Survey of mean nearest-neighbour distance and formation energy across crystals that contain carbon

Listed below are 14 crystals that contain carbon together with their mean nearest-neighbour distance and formation energy, each obtained from a PET-OMat-S calculation in UPET.

| crystal | structure | mean nearest-neighbour distance (Å) | formation energy (eV/atom) |
|---|---|---|---|
| Hf2SiC | Pmn2_1 | 2.3638 | −0.5274 |
| Zr4C3N | Pm-3m | 2.3404 | −1.1851 |
| Zr3Hf2C5 | R-3m | 2.3384 | −0.9503 |
| HfTiC2 | P4/mmm | 2.2470 | −0.8743 |
| HfTa2W2C5 | Imm2 | 2.2132 | −0.3692 |
| Nb4CN | P2_1/m | 2.1890 | −0.6560 |
| ZrTi2C3 | I4/mmm | 2.1502 | −0.8107 |
| Ti3V2CN4 | R-3m | 2.0919 | −1.3674 |
| SiGe4C3 | P-43m | 2.0901 | 0.5360 |
| Ta3Al4C6 | R-3m | 2.0707 | −0.3177 |
| InBC | P-6m2 | 2.0498 | 0.4092 |
| ZrSi7C8 | P3m1 | 1.9061 | −0.1431 |
| GeSnC2 | P2_1/m | 1.8346 | 0.6452 |
| SiC | C2 | 1.7973 | 0.4470 |

On balance, a larger mean nearest-neighbour distance goes with a lower formation energy in this set. Hf2SiC and Ti3V2CN4 illustrate an exception: the mean nearest-neighbour distance of Hf2SiC (2.3638 Å) is larger than that of Ti3V2CN4 (2.0919 Å), but the formation energy of Hf2SiC (−0.5274 eV/atom) is higher than that of Ti3V2CN4 (−1.3674 eV/atom). Likewise, SiGe4C3 has a larger mean nearest-neighbour distance than ZrSi7C8 (2.0901 Å and 1.9061 Å respectively), whereas its formation energy, at 0.5360 eV/atom, is higher than that of ZrSi7C8, at −0.1431 eV/atom. A near match in mean nearest-neighbour distance, 2.0919 Å for Ti3V2CN4 and 2.0901 Å for SiGe4C3, does not carry over to the formation energy, which is −1.3674 eV/atom and 0.5360 eV/atom respectively.